**Crystals that contain oxygen: calculated shear modulus, volume per atom and bulk modulus**

For 12 crystals that contain oxygen I calculated the shear modulus, volume per atom and bulk modulus with MACE-MPA-0 in MACE 0.3.16. The results are in the table that follows.

| crystal | structure | shear modulus (GPa) | volume per atom (Å³) | bulk modulus (GPa) |
|---|---|---|---|---|
| NbAlO4 | Pmma | 25.73 | 13.580 | 46.73 |
| InPbO2 | P4/mmm | 29.76 | 16.995 | 69.36 |
| SrY4PbO8 | Amm2 | 36.84 | 15.563 | 103.03 |
| Sr3Pt2O7 | C2/m | 49.08 | 14.040 | 121.56 |
| InCuGeSnO6 | R3 | 46.60 | 11.899 | 124.85 |
| HgAs2O6 | P-31m | 39.14 | 12.114 | 130.46 |
| ScGaCu2O4 | P312 | 47.19 | 12.331 | 131.49 |
| SrZrO3 | Pnma | 81.55 | 14.364 | 148.20 |
| Zn2Al2GaInO8 | Pm | 63.26 | 11.058 | 169.32 |
| BaTiO3 | cubic perovskite | 104.83 | 13.104 | 172.38 |
| Ti2CoNiO6 | R3 | 72.37 | 10.555 | 179.27 |
| CaMgTi4O8 | Amm2 | 69.92 | 10.570 | 187.95 |

I find the highest bulk modulus for CaMgTi4O8, 187.95 GPa, and the lowest bulk modulus for NbAlO4, 46.73 GPa. Bulk modulus and shear modulus broadly move together. Most crystals with a higher bulk modulus also have a higher shear modulus. I find that HgAs2O6 and Sr3Pt2O7 break the tendency. HgAs2O6 has the higher bulk modulus (130.46 GPa to 121.56 GPa), while its shear modulus, 39.14 GPa, is lower than that of Sr3Pt2O7, 49.08 GPa.